# Calculated formation energy and density of crystals that contain gold

For 8 crystals that contain gold, the formation energy and density were calculated in the unnamed plane-wave code at the HSE06 level and are listed below.

| crystal | formation energy (eV/atom) | density (g/cm³) |
|---|---|---|
| Ti2AlAuO6 (P4/mmm) | -1.89 | 6.3 |
| AuSn (NiAs type) | -0.14 | 11.4 |
| InAu (NiAs type) | -0.24 | 11.5 |
| InAu2Sn (P-3m1) | -0.20 | 11.6 |
| InAu2Sn (P-6m2) | -0.20 | 11.6 |
| CuAuPd4Sn2 (Pmmm) | -0.48 | 11.8 |
| BaAu5 (P6/mmm) | -0.30 | 13.2 |
| AlInAu6 (P4/mmm) | -0.16 | 15.5 |

Of all entries, AlInAu6 has the highest density at 15.5 g/cm³, while Ti2AlAuO6 has the lowest at 6.3 g/cm³. In this set, knowing the formation energy of a crystal says little about its density.